**Distance to the site's neighbours and substitution energy of point defects in crystals that contain silicon**

The table holds calculated distance to the site's neighbours and substitution energy. It covers 10 point defects in crystals that contain silicon. The calculations used SevenNet-0 in SevenNet.

```
crystal    crystal structure                                                               defect  mean distance to neighbours (Å)  substitution energy (eV)
Si3N4                   P31c                                           Te-doped, cell of 28 atoms                             2.06                       7.0
Si3GeO8                 Cmmm                                            N-doped, cell of 48 atoms                             1.85                       4.8
ZnSiO3                  Imm2                                            N-doped, cell of 50 atoms                             1.96                       4.4
SiO2                   I-42d    Al-doped, +1% biaxial strain in the (001) plane, cell of 24 atoms                             1.74                       1.9
HfNi2Si2              I4/mmm                                           Ga-doped, cell of 25 atoms                             2.35                       0.9
CoNi3Si8                Cmmm                                           Mn-doped, cell of 24 atoms                             2.34                       0.0
CaSi2                   R-3m                                           Sc-doped, cell of 24 atoms                             2.91                      −0.1
Ti2SiGe                 Pmmm  Al-doped, −1.2% biaxial strain in the (100) plane, cell of 32 atoms                             2.80                      −0.6
Ca4SiGe               P4/mmm                                           Bi-doped, cell of 24 atoms                             3.29                      −0.7
Ta6AlSiC4              P-6m2                                            N-doped, cell of 48 atoms                             2.24                      −1.0
```

The substitution energy and the distance to the site's neighbours tend to move in opposite directions. A higher substitution energy usually comes with a smaller distance to the site's neighbours. An exception: Te-doped Si3N4 has a higher substitution energy than Al-doped SiO2 (7.0 eV against 1.9 eV). Its distance to the site's neighbours is larger all the same (2.06 Å against 1.74 Å).